# Point defects in crystals that contain tellurium: substitution energy and maximum atomic spin moment

The substitution energy and maximum atomic spin moment given here for 9 point defects in crystals that contain tellurium come from PBEsol calculations in VASP.

| crystal | crystal structure | defect | substitution energy (eV) | max. spin moment of an atom (μB) |
|---|---|---|---|---|
| Cd2TeS | P3m1 | Mn-doped, +3% biaxial strain in the (0001) plane, cell of 36 atoms | 0.726 | 4.260 |
| MnAl2Te4 | I-42m | Cr-doped, cell of 28 atoms | 0.779 | 4.096 |
| Mn2CrTe3 | C2/m | In-doped, cell of 24 atoms | 0.382 | 3.834 |
| MnTe | Cmcm | I-doped, cell of 32 atoms | 0.290 | 3.722 |
| BiSbTe3 | – | Mn-doped, sheet, cell of 20 atoms | 0.782 | 3.615 |
| Li2Cr3TeO8 | R-3m | In-doped, cell of 28 atoms | 1.416 | 2.668 |
| Ga2TeS2 | I4_1md | Cd-doped, cell of 30 atoms | 1.243 | 0.202 |
| In6TeSe3S2 | – | P-doped, sheet, cell of 36 atoms | 1.919 | 0.195 |
| Al2TeSe | – | Sb-doped, sheet, cell of 36 atoms | 2.150 | 0.190 |

Mn-doped Cd2TeS has the largest maximum atomic spin moment in the table (4.260 μB), Sb-doped Al2TeSe the smallest maximum atomic spin moment (0.190 μB). The substitution energy mostly falls as the maximum atomic spin moment rises, being lower in crystals whose maximum atomic spin moment is larger. Against this, Mn-doped Cd2TeS has a larger maximum atomic spin moment than I-doped MnTe (4.260 μB against 3.722 μB) but a higher substitution energy (0.726 eV against 0.290 eV). Averaged over the 3 crystals that contain manganese, the maximum atomic spin moment is 3.884 μB. Over the others it is 1.855 μB. All defects are neutral. Their energies are for atoms exchanged with the pure elements.